### Net spin moment per atom and band gap, calculated for crystals that contain oxygen

The table lists the net spin moment per atom and band gap of 15 crystals that contain oxygen, calculated with PBE+U in VASP 6.6.1. Before the calculations, the structures were relaxed using PBEsol. The mean atomic mass is fixed by the formula and does not depend on the calculations.

\begin{tabular}{lrrr}
\hline
crystal & net moment per atom (μB) & band gap (eV) & mean atomic mass (u) \\
\hline
LaYMn2O6 (P-3m1) & 0.80 & 0.00 & 43.37 \\
KEuHfMoO6 (F-43m) & 0.70 & 0.00 & 56.15 \\
AlFeBi2O6 (R3) & 0.50 & 2.15 & 59.68 \\
GaFe3O6 (R3) & 0.50 & 2.03 & 33.33 \\
La2HfMnO6 (P4/mmm) & 0.46 & 0.00 & 60.72 \\
FeNi3Ag2O8 (R-3m) & 0.43 & 0.00 & 41.12 \\
VAlO3 (Pnma) & 0.40 & 2.61 & 25.18 \\
VO2 (rutile) & 0.33 & 0.00 & 27.65 \\
V3PbO8 (Cmmm) & 0.24 & 0.00 & 40.67 \\
TiNbV2O8 (Pmmm) & 0.23 & 0.00 & 30.89 \\
Ca2Ti2MnO8 (C2/m) & 0.23 & 2.53 & 27.60 \\
SrTi3O6 (P4/mmm) & 0.20 & 1.04 & 32.72 \\
NiSiBi2O6 (R3) & 0.20 & 2.82 & 60.07 \\
CuPb2H4BrClO4 (P4mm) & 0.08 & 1.58 & 50.87 \\
CoO (R-3m) & 0.00 & 0.00 & 37.47 \\
\hline
\end{tabular}

Sorting by mean atomic mass does not bring the net spin moment per atom into any clear order. LaYMn2O6 has the largest net spin moment per atom (0.80 μB), while CoO has the smallest net spin moment per atom (0.00 μB).